The table below lists the density and formation energy of 17 crystals that contain silver. All values were calculated with r2SCAN in VASP.

| crystal | density (g/cm³) | formation energy (eV/atom) |
|---|---|---|
| Ag3W5 (C2/m) | 15.78 | 0.698 |
| In2Ag9Sn (P-3m1) | 9.85 | -0.013 |
| Ag5AuSn6 (P-3m1) | 8.68 | 0.042 |
| Ag12SnSb3 (Fmm2) | 9.57 | 0.034 |
| AgW2 (Fmmm) | 16.11 | 0.468 |
| Ga3Ag (Cmmm) | 7.53 | 0.108 |
| Ag3SBr (R3) | 6.47 | -0.283 |
| InAgO (Cmme) | 6.90 | -0.382 |
| LiAgBi2I8 (C2/m) | 5.40 | -0.777 |
| CuAg3Sn2 (Immm) | 8.84 | 0.105 |
| AgBiTe2 (R-3m) | 8.02 | -0.182 |
| MgZn3Ag2 (Cmcm) | 7.50 | -0.010 |
| NiCu2Ag3Bi2 (R3m) | 10.70 | 0.253 |
| Ca2AgO3 (C2/m) | 4.82 | -2.220 |
| CsKAg2F6 (I422) | 4.98 | -2.076 |
| CaAg (Cmcm) | 4.57 | -0.308 |
| In3AgSbAsSe2 (Pmm2) | 5.59 | -0.396 |

Looking down the table, one sees that the formation energy mostly follows the density: crystals with a higher density usually have a higher formation energy. A comparison of In2Ag9Sn with Ga3Ag runs against this tendency: In2Ag9Sn has a higher density (9.85 g/cm³ against 7.53 g/cm³), and yet its formation energy, -0.013 eV/atom, is lower than the 0.108 eV/atom of Ga3Ag. Among the crystals in the table, AgW2 has the highest density (16.11 g/cm³) and CaAg has the lowest density (4.57 g/cm³).